## Point defects in crystals that contain arsenic and their calculated gap between filled and empty levels and defect formation energy

Below are calculated values of the gap between filled and empty levels and defect formation energy for 11 point defects in crystals that contain arsenic, obtained with PBEsol in Quantum ESPRESSO.

| crystal | crystal structure | defect | gap between filled and empty levels (eV) | defect formation energy (eV) |
|---|---|---|---|---|
| AlIn3SbAs3 | R3m | Sb-on-Al antisite, cell of 32 atoms | 0.11 | 1.80 |
| In2AsP | I-42d | P-on-As antisite, cell of 32 atoms | 0.10 | 0.00 |
| AlGa4AsP4 | Cm | As-on-P antisite (site 1 of 4), cell of 30 atoms | 1.37 | 0.25 |
| Al5As2P3 | R3m | P-on-As antisite (site 2 of 2), cell of 30 atoms | 1.25 | -0.32 |
| Ga2InAsP2 | Cm | As vacancy, cell of 35 atoms | 0.00 | 3.09 |
| Al2GaIn2As5 | R3m | Ga-on-In antisite (site 2 of 2), cell of 30 atoms | 0.18 | -0.33 |
| Al3AsP2 | C222 | As-on-Al antisite (next to 2 As and 2 P), cell of 24 atoms | 0.00 | 2.39 |
| Al3GaAsP3 | Cm | Al vacancy (next to 2 As and 2 P), −1% biaxial strain in the (001) plane, cell of 31 atoms | 0.00 | 4.17 |
| AlGa2As2P | P3m1 | As-on-Ga antisite (next to 4 As), cell of 24 atoms | 0.00 | 2.02 |
| Ga3In2As5 | R3m | As vacancy (site 2 of 5), cell of 39 atoms | 0.00 | 1.98 |
| AlGaInAs3 | P3m1 | In-on-Al antisite, cell of 24 atoms | 0.07 | 0.49 |

The gap between filled and empty levels and the defect formation energy broadly move in opposite directions: a larger gap between filled and empty levels usually comes with a lower defect formation energy. The As-on-P antisite in AlGa4AsP4 and the Ga-on-In antisite in Al2GaIn2As5 run against this tendency. Although the gap between filled and empty levels of the As-on-P antisite in AlGa4AsP4 is larger, 1.37 eV as against 0.18 eV, its defect formation energy (0.25 eV) is higher than that of the Ga-on-In antisite in Al2GaIn2As5 (-0.33 eV). The 6 crystals that contain indium have a mean gap between filled and empty levels of 0.08 eV, compared with 0.52 eV for the others.